Calculated density, mean nearest-neighbour distance, minimum direct gap and formation energy for crystals of three elements

This covers 17 crystals of three elements. The density, mean nearest-neighbour distance, minimum direct gap and formation energy in the table were all obtained from PBE calculations in Quantum ESPRESSO 7.5.

| crystal | structure | density (g/cm³) | mean nearest-neighbour distance (Å) | minimum direct gap (eV) | formation energy (eV/atom) |
|---|---|---|---|---|---|
| SrCaBr4 | R-3m | 3.8 | 3.1183 | 4.15 | -2.15 |
| Ca4Sb2O | I4/mmm | 3.9 | 2.6912 | 1.20 | -1.63 |
| NaLiCl2 | R-3m | 2.1 | 2.6776 | 5.42 | -1.83 |
| SrPbO2 | P4/mmm | 7.6 | 2.6013 | 0.37 | -1.87 |
| GaIn2P3 | I-4m2 | 4.4 | 2.4912 | 0.61 | -0.28 |
| LiZnP | half-Heusler | 3.6 | 2.4880 | 1.51 | -0.57 |
| SrZrN2 | R-3m | 5.8 | 2.3751 | 0.80 | -1.34 |
| Cs3TiF7 | P4/mbm | 4.0 | 2.3274 | 3.21 | -3.22 |
| Pb2Bi2O5 | P2_1/c | 8.9 | 2.1935 | 2.30 | -1.07 |
| LiPO2 | R-3m | 2.9 | 2.1306 | 1.52 | -1.07 |
| Zr3Sn3N8 | P-6 | 5.0 | 2.0609 | 1.06 | -0.52 |
| GaSbN2 | P3m1 | 5.4 | 2.0356 | 0.68 | 0.25 |
| LaNbO4 | I4_1/a | 5.7 | 1.9835 | 4.24 | -3.17 |
| In2MoO6 | P4_2/mnm | 6.1 | 1.9832 | 0.88 | -1.62 |
| Ti2N2O | Cc | 4.4 | 1.8858 | 1.48 | -1.83 |
| MgGe2O5 | Cmcm | 4.7 | 1.8857 | 2.41 | -1.85 |
| ZrSiO4 | C2 | 2.1 | 1.7117 | 4.84 | -3.02 |

At the top end for mean nearest-neighbour distance is SrCaBr4 with 3.1183 Å. At the bottom is ZrSiO4 with 1.7117 Å. As far as this table goes, the density doesn't follow the mean nearest-neighbour distance in any consistent way.